I calculated maximum zone-centre phonon frequency without LO shift, band gap, formation energy and density for 9 crystals of three elements with r2SCAN, using VASP. The results are collected in the table below.

| crystal | structure | max. phonon at Γ, no LO shift (cm⁻¹) | band gap (eV) | formation energy (eV/atom) | density (g/cm³) |
|---|---|---|---|---|---|
| ZrSiO4 | F-43m | 1070.52 | 5.43 | −3.2455 | 2.172 |
| AlBP2 | P-4m2 | 673.13 | 0.95 | −0.3424 | 2.614 |
| Sc3C2Br | P-3m1 | 613.89 | 0.86 | −1.1366 | 4.163 |
| Sc4AlN5 | I4/m | 609.72 | 0.68 | −1.9833 | 4.220 |
| YPdSn | half-Heusler | 167.21 | 0.00 | −0.9402 | 7.200 |
| MnAlCo2 | Heusler | 356.49 | 0.00 | −0.3922 | 7.313 |
| Pb3Te2Se | I4/mmm | 109.70 | 0.74 | −0.5477 | 7.979 |
| InNiBi | half-Heusler | 141.04 | 0.00 | −0.0390 | 9.762 |
| LuNiBi | half-Heusler | 176.62 | 0.19 | −0.7036 | 11.421 |

The highest maximum zone-centre phonon frequency without LO shift in the table belongs to ZrSiO4 (1070.52 cm⁻¹), the lowest to Pb3Te2Se (109.70 cm⁻¹). Sorting by maximum zone-centre phonon frequency without LO shift shows a tendency: the crystals with a higher maximum zone-centre phonon frequency without LO shift mostly have a lower density. An exception is LuNiBi: its maximum zone-centre phonon frequency without LO shift (176.62 cm⁻¹) is higher than that of Pb3Te2Se (109.70 cm⁻¹), yet its density (11.421 g/cm³) is higher than that of Pb3Te2Se (7.979 g/cm³).